This exercise uses calculated data for 9 films with (110) faces. The table gives density of states near the Fermi level and work function, obtained with WC in Quantum ESPRESSO. The crystal structures were relaxed beforehand with r2SCAN.

<table>
<tr><th>crystal</th><th>crystal structure</th><th>film</th><th>DOS within 0.2 eV of the Fermi level (states/eV per atom)</th><th>work function (eV)</th></tr>
<tr><td>SrCd(110)</td><td>CsCl type</td><td>16.9 Å</td><td>0.9</td><td>2.869</td></tr>
<tr><td>TiVCN(110)</td><td>P4/mmm</td><td>10.4 Å</td><td>0.6</td><td>3.791</td></tr>
<tr><td>Li2InNi(110)</td><td>F-43m</td><td>10.8 Å</td><td>0.5</td><td>3.839</td></tr>
<tr><td>TiAlNi2(110)</td><td>Heusler</td><td>6.2 Å</td><td>0.6</td><td>4.236</td></tr>
<tr><td>MgNbPt2(110)</td><td>P4/mmm</td><td>10.1 Å</td><td>0.6</td><td>4.452</td></tr>
<tr><td>CdAg(110)</td><td>CsCl type</td><td>11.7 Å</td><td>0.4</td><td>4.528</td></tr>
<tr><td>TaVRu2(110)</td><td>P4/mmm</td><td>10.3 Å</td><td>1.1</td><td>4.720</td></tr>
<tr><td>TiAu4(110)</td><td>I4/m</td><td>9.1 Å</td><td>0.8</td><td>5.025</td></tr>
<tr><td>RuO2(110)</td><td>rutile</td><td>15.8 Å</td><td>0.6</td><td>5.353</td></tr>
</table>

The largest work function in the table belongs to RuO2(110), at 5.353 eV. The smallest belongs to SrCd(110), at 2.869 eV. Sorting by the density of states near the Fermi level does not put the work function in any clear order. The two quantities appear unrelated here.